**Band gap, lattice parameter a and density for a set of crystals of space group R3 that contain oxygen**

PBEsol calculations in SIESTA gave the band gap, lattice parameter a and density listed here for 6 crystals of space group R3 that contain oxygen.

```
crystal    band gap (eV)  a (Å)  density (g/cm³)
Ti2RuBiO6           0.00  5.461              7.3
Cd2GePbO6           0.00  5.557              8.0
InCuGe2O6           0.00  5.105              6.3
InCuSi2O6           0.25  4.831              5.5
InCuSn2O6           0.00  5.470              6.8
Fe2RuBiO6           0.00  5.317              7.6
```

At the extremes of lattice parameter a stand Cd2GePbO6 with 5.557 Å and InCuSi2O6 with 4.831 Å. The density mostly rises with the lattice parameter a: a larger lattice parameter a tends to come with a higher density. The trend fails for InCuSn2O6 against Fe2RuBiO6. With the larger lattice parameter a (5.470 Å against 5.317 Å), InCuSn2O6 has the lower density (6.8 g/cm³ against 7.6 g/cm³). Going down the group, the lattice parameter a rises throughout: InCuSi2O6 4.831 Å, InCuGe2O6 5.105 Å, InCuSn2O6 5.470 Å. Averaged over the 3 crystals that contain indium, the lattice parameter a is 5.135 Å, against 5.445 Å for the remainder.

Calculations of this kind leave open whether all these crystals can be made. Some are known only on paper.